We calculated the elastic constant C33, bulk modulus and volume per atom of 11 crystals that contain bromine using MACE-MPA-0+D3(BJ) as implemented in MACE, and the results are collected in the following table.

```
crystal              C33 (GPa)  bulk modulus (GPa)  volume per atom (Å³)
LiBrO3 (R3m)              35.9               23.00                16.577
Hf2BrN2Cl (R3m)           40.0               53.31                17.467
CuSbPBr (P3m1)           105.9               49.01                21.075
Bi2IBrO2 (P4mm)           13.3               28.97                22.005
Na4BrCl3 (I4/mmm)         54.4               23.53                22.828
NiIBr (R3m)               26.4               22.54                25.789
Cs2ScCoBr6 (P-3m1)        30.2               13.92                31.961
La2GeBr2 (R-3m)           25.2               20.36                34.016
CsSnBr2Cl (P4/mmm)        49.1               20.94                37.323
CsPbBr2Cl (P4/mmm)        51.8               22.08                40.138
CsRbPb2Br6 (P4/mmm)       48.7               21.37                41.654
```

Of all entries, Hf2BrN2Cl shows the highest bulk modulus, 53.31 GPa, and Cs2ScCoBr6 the lowest, 13.92 GPa. Across the table, the bulk modulus generally runs opposite to the volume per atom: where the volume per atom is larger, the bulk modulus is usually lower.

Not all pairs follow the trend. For CsPbBr2Cl, the volume per atom is larger than for Cs2ScCoBr6 (40.138 Å³ against 31.961 Å³), while the bulk modulus of CsPbBr2Cl (22.08 GPa) is higher than that of Cs2ScCoBr6 (13.92 GPa). The 4 crystals that contain caesium have a mean bulk modulus of 19.58 GPa, while the remaining ones average 31.53 GPa.